# Computed net spin moment per atom, density and volume per atom of crystals of space group R-3m

For 11 crystals of space group R-3m, the net spin moment per atom, density and volume per atom were calculated with PBEsol using Quantum ESPRESSO, and the results are collected in the table. The column for mean atomic mass was filled in from the formulas, not from the calculations.

```
crystal      net moment per atom (μB)  density (g/cm³)  mean atomic mass (u)  volume per atom (Å³)
Fe3Ni2                           1.85              8.6                  57.0                  11.0
Li4Fe3CoS8                       0.19              3.8                  31.9                  14.0
BaMn4O8                          0.77              4.7                  37.3                  13.3
MnNiTe2                          0.83              7.7                  92.2                  20.0
Fe2CoPd                          1.84              9.5                  69.3                  12.2
Mn2SeO                           2.02              6.4                  51.2                  13.2
FePt                             1.59             15.4                 125.5                  13.5
Li4NiRu3O8                       0.37              6.0                  32.4                   9.0
Li4Fe3CoSe8                      0.19              5.6                  55.4                  16.4
TiOF                             0.33              4.7                  27.6                   9.9
Co3Ge2S2                         0.06              7.0                  55.2                  13.2
```

In this set, the density was highest for FePt, with 15.4 g/cm³, and lowest for Li4Fe3CoS8, with 3.8 g/cm³. The density and the mean atomic mass mostly rose together: crystals with a higher density generally showed a higher mean atomic mass. Against this tendency, Mn2SeO had a higher density than Li4Fe3CoSe8 (6.4 g/cm³ against 5.6 g/cm³) but a mean atomic mass that was lower (51.2 u against 55.4 u). Li4Fe3CoSe8 had heavier atoms than Mn2SeO and was still less dense. The reason was the volume per atom, which was 16.4 Å³ for Li4Fe3CoSe8 and 13.2 Å³ for Mn2SeO. Among the crystals in the table, 3 contain lithium. Their mean density came to 5.1 g/cm³, while the remaining crystals averaged 8.0 g/cm³.